For 15 crystals that contain nickel I calculated the formation energies with PBEsol, using SIESTA, and collected the results below. Mean atomic mass is listed for reference. It follows from the formula.

\begin{tabular}{lrr}
\hline
crystal & mean atomic mass (u) & formation energy (eV/atom) \\
\hline
Ni2Pd (P6\_3/mmc) & 74.60 & 0.1869 \\
Co3Ni2Cu3 (Pmm2) & 60.60 & 0.1136 \\
InNi2Au2Pd2Ge (P3m1) & 113.95 & 0.0908 \\
Ni2AuSn (F-43m) & 108.27 & 0.0692 \\
Ni4CuAgSn2 (R3m) & 80.45 & 0.0413 \\
InNi3 (I4/mmm) & 72.72 & -0.0249 \\
InNiSn (Cm) & 97.41 & -0.1007 \\
Al5NiCu (R3m) & 36.74 & -0.1431 \\
Ni3Sn2Sb2 (Cm) & 93.86 & -0.1645 \\
Al2Ni2Cu3Ag (Pmm2) & 58.73 & -0.1995 \\
Al2Ni3Cu3 (P-4m2) & 52.59 & -0.3337 \\
NiRu3Si8 (Pm-3m) & 48.88 & -0.3350 \\
NiSi (C2) & 43.39 & -0.3690 \\
MnNiP (P-62m) & 48.20 & -0.6313 \\
CaLaNi2O6 (Fm-3m) & 39.24 & -2.0346 \\
\hline
\end{tabular}

The formation energy runs from -2.0346 eV/atom for CaLaNi2O6 up to 0.1869 eV/atom for Ni2Pd. On the whole, mean atomic mass goes up with formation energy: where the formation energy is higher, the mean atomic mass tends to be higher too. Co3Ni2Cu3 and InNiSn go against this. Co3Ni2Cu3 has the higher formation energy of the two (0.1136 eV/atom against -0.1007 eV/atom), yet its mean atomic mass is lower: 60.60 u against 97.41 u.